Crystals of three elements and their Poisson's ratio, transverse speed of sound and Young's modulus

The table below lists the Poisson's ratio, transverse speed of sound and Young's modulus of 14 crystals of three elements, calculated with PET-OMAD-S in UPET 0.3.1.

```
crystal      structure  Poisson's ratio  transverse speed of sound (km/s)  Young's modulus (GPa)
TiNbAl6           Cmmm             0.18                               4.7                  207.0
CsCdSb          P4/nmm             0.24                               1.4                   28.4
Li3NbS4          P-43m             0.27                               1.8                   14.9
Ge4TeS3           R-3m             0.27                               2.6                   89.9
CaZn3O4          Pm-3m             0.28                               3.8                  213.6
K3NaI4           Pm-3m             0.30                               1.4                   15.9
LaScP2          P4/mmm             0.31                               2.8                   87.6
NiRu2Mo          P-6m2             0.33                               3.1                  282.9
W2S5O           I4/mmm             0.34                               2.9                  112.0
HfNb2Si3          Cmmm             0.34                               2.7                  146.5
HfIrSb    half-Heusler             0.35                               2.0                  147.6
La4TeS3          Pm-3m             0.39                               1.9                   61.7
ZnCu3S4          P-43m             0.42                               1.9                   44.6
Ga3CdPt2         Pn-3m             0.43                               1.2                   46.8
```

The Young's modulus ranges from 14.9 GPa for Li3NbS4 up to 282.9 GPa for NiRu2Mo. Compare the transverse speed of sound and Young's modulus columns: a higher transverse speed of sound tends to go with a higher Young's modulus.

Ga3CdPt2 and Li3NbS4 break the rule: Li3NbS4 has a higher transverse speed of sound (1.8 km/s against 1.2 km/s) and still a lower Young's modulus (14.9 GPa against 46.8 GPa). LaScP2 and HfIrSb also break the trend. Of the two, LaScP2 has the higher transverse speed of sound, 2.8 km/s compared with 2.0 km/s, yet its Young's modulus, 87.6 GPa, is lower than that of HfIrSb, 147.6 GPa.